# Results for crystals of three elements: effective electron mass and volume per atom

The table lists the effective electron mass and volume per atom of 7 crystals of three elements. All values come from calculations with PBEsol in VASP 6.6.1.

<table>
<tr><th>crystal</th><th>electron mass (mₑ)</th><th>volume per atom (Å³)</th></tr>
<tr><td>GaInP2 (Pmn2_1)</td><td>0.1</td><td>22.6</td></tr>
<tr><td>Ca3MgS4 (Pm-3m)</td><td>0.2</td><td>21.3</td></tr>
<tr><td>Y3GaN4 (Pm)</td><td>0.3</td><td>15.6</td></tr>
<tr><td>TiSiC2 (Cm)</td><td>0.4</td><td>11.6</td></tr>
<tr><td>VCoSn (half-Heusler)</td><td>0.4</td><td>15.7</td></tr>
<tr><td>ZrHf3O8 (P-4m2)</td><td>0.9</td><td>10.9</td></tr>
<tr><td>Sc2SeO2 (I4/mmm)</td><td>3.0</td><td>14.5</td></tr>
</table>

The table shows a tendency for the effective electron mass to be smaller when the volume per atom is larger. VCoSn runs against this trend. Its volume per atom is larger than that of Y3GaN4 (15.7 Å³ against 15.6 Å³), yet its effective electron mass is larger (0.4 mₑ against 0.3 mₑ). At 22.6 Å³, the volume per atom of GaInP2 is the largest in the table. The smallest volume per atom belongs to ZrHf3O8, with 10.9 Å³.